In the table, 15 crystals of space group P1 are listed together with their formation energies, obtained from r2SCAN calculations performed in GPAW. The mean atomic mass listed for each crystal is fixed by its formula rather than computed.

| crystal | formation energy (eV/atom) | mean atomic mass (u) |
|---|---|---|
| SiGe3N4O2 | -0.91 | 33.40 |
| Si3Ge5SnPb | 0.09 | 77.33 |
| SiGeSe2S2 | -0.50 | 53.80 |
| MgZn2CdO4 | -1.77 | 41.43 |
| ZnCu2GeTeSe3 | -0.38 | 78.70 |
| SiGeS3O | -0.97 | 35.48 |
| CdCu2SnSe2S2 | -0.48 | 72.53 |
| Zn4Hg5Te6S3 | -0.39 | 118.12 |
| AlGa5Sb2As4 | -0.39 | 76.57 |
| Rb4B4Se5S7 | -0.79 | 50.22 |
| Zn3Cd2HgS6 | -0.81 | 67.83 |
| AlGa2InSb4 | -0.24 | 96.04 |
| ZrSnTeS3 | -0.81 | 72.29 |
| Li4SiGeS6 | -1.13 | 26.74 |
| Mg2InCuSe4 | -0.97 | 67.86 |

Of the crystals listed, Si3Ge5SnPb has the highest formation energy, 0.09 eV/atom, and MgZn2CdO4 has the lowest formation energy, -1.77 eV/atom. When the crystals are compared in pairs, the one with the higher mean atomic mass usually also has the higher formation energy. A counterexample is Zn4Hg5Te6S3, whose mean atomic mass (118.12 u) is higher than that of Si3Ge5SnPb (77.33 u) but whose formation energy (-0.39 eV/atom) is lower than the value for Si3Ge5SnPb (0.09 eV/atom). The mean formation energy is -1.22 eV/atom among the 3 crystals that contain oxygen and -0.57 eV/atom among those that do not.